Point defects in crystals that contain zirconium: density of states near the Fermi level and defect formation energy

Below are the density of states near the Fermi level and defect formation energy of 9 point defects in crystals that contain zirconium. None of these numbers are measured. They come from PBE+D3(BJ) calculations done in GPAW.

| crystal | crystal structure | defect | DOS within 0.4 eV of the Fermi level (states/eV per atom) | defect formation energy (eV) |
|---|---|---|---|---|
| ZrCl3 | P6_3/mcm | N interstitial, cell of 25 atoms | 0.1 | 1.52 |
| Zr2SeS3 | P3m1 | Se-on-S antisite (site 3 of 3), cell of 24 atoms | 0.2 | 0.45 |
| ZrTeSe | P3m1 | Se vacancy, cell of 26 atoms | 0.4 | 3.47 |
| ZrTiTe2Se2 | P2/m | Zr-on-Ti antisite, −0.8% biaxial strain in the (001) plane, cell of 24 atoms | 0.3 | −0.56 |
| Zr2TeS3 | P3m1 | S vacancy (site 1 of 3), cell of 23 atoms | 0.4 | 4.05 |
| ZrSeS | P6_3mc | Se-on-Zr antisite, cell of 24 atoms | 0.2 | 4.69 |
| ZrTiSe4 | P2/m | Zr interstitial, +2.4% biaxial strain in the (100) plane, cell of 25 atoms | 0.5 | −2.11 |
| ZrTe2 | CdI2 type | H interstitial, cell of 28 atoms | 0.3 | 0.36 |
| ZrHfTe2Se2 | Pm | Zr vacancy, cell of 23 atoms | 0.4 | 5.00 |

Of all the entries, the Zr vacancy in ZrHfTe2Se2 comes out with the highest defect formation energy (5.00 eV) and the Zr interstitial in ZrTiSe4 with the lowest (−2.11 eV). I could not see any consistent connection between the densities of states near the Fermi level and the defect formation energies in this set. The energies given are for neutral defects, taking the pure elements as the source and sink of atoms.